# Films with (110) faces: minimum direct gap and surface energy

We consider here 8 films with (110) faces, whose minimum direct gap and surface energy were computed with HSE06 in VASP and are listed in the table that follows.

```
crystal	crystal structure	film	minimum direct gap (eV)	surface energy (J/m²)
TlCl(110)	rock salt	11.2 Å	3.015	0.159
Sr2MgSb2(110)	Cmc2_1	9.2 Å	1.218	0.788
Sr2ZnAsP(110)	Cmc2_1	12.2 Å	1.263	0.903
HC2N3(110)	Cmc2_1	3.9 Å	4.182	0.376
AlWO4(110)	C2/m	9.7 Å	2.267	1.506
SiN2(110)	Pa-3	4.7 Å	1.275	4.907
ZrO2(110)	P2_1/c	7.3 Å	5.439	1.296
ZnMoO4(110)	P2/c	3.6 Å	4.901	0.449
```

No evident connection between the minimum direct gap and the surface energy emerges from these values. The surface energy ranges from 0.159 J/m² for TlCl(110) to 4.907 J/m² for SiN2(110). A similar minimum direct gap does not guarantee a similar surface energy: Sr2ZnAsP(110) (1.263 eV) and SiN2(110) (1.275 eV) have surface energies of 0.903 J/m² and 4.907 J/m² respectively.